**Computed minimum direct gaps for crystals of space group P-6m2**

For 13 crystals of space group P-6m2, minimum direct gaps were calculated with PBE, using Quantum ESPRESSO. The results are tabulated below. Geometry came from a prior PBEsol relaxation. Unlike the other columns, mean atomic mass is fixed by the formula.

```
crystal,minimum direct gap (eV),mean atomic mass (u)
ScAlIn2O6,2.555,39.76
ScGaIn2O6,2.102,44.03
Mg3ZnS4,1.717,33.32
Sc3AlN4,1.695,27.23
Sc5GaN6,1.586,31.55
LaMg2Te3F,1.456,84.19
Pb6SeS5,1.262,123.54
Ca4Sb2Se,1.200,68.97
Y7GaN8,1.112,50.26
KSr2AsI2,1.071,90.51
RbSr2AsI2,0.905,98.24
In3IBr2,0.832,105.19
CsSr2AsI2,0.669,106.15
```

Minimum direct gap is largest for ScAlIn2O6, at 2.555 eV, and smallest for CsSr2AsI2, at 0.669 eV. The table shows mean atomic mass falling as minimum direct gap rises. Crystals with a larger minimum direct gap mostly have a lower mean atomic mass. The tendency does not hold for ScAlIn2O6 and Sc3AlN4. Despite a larger minimum direct gap (2.555 eV against 1.695 eV), ScAlIn2O6 has a higher mean atomic mass, 39.76 u against 27.23 u. Likewise, ScGaIn2O6 does not follow the tendency when set against Sc5GaN6. Its minimum direct gap is larger (2.102 eV compared with 1.586 eV), and still its mean atomic mass is higher (44.03 u compared with 31.55 u). Down the group, minimum direct gap falls at each step: KSr2AsI2 1.071 eV, RbSr2AsI2 0.905 eV, CsSr2AsI2 0.669 eV.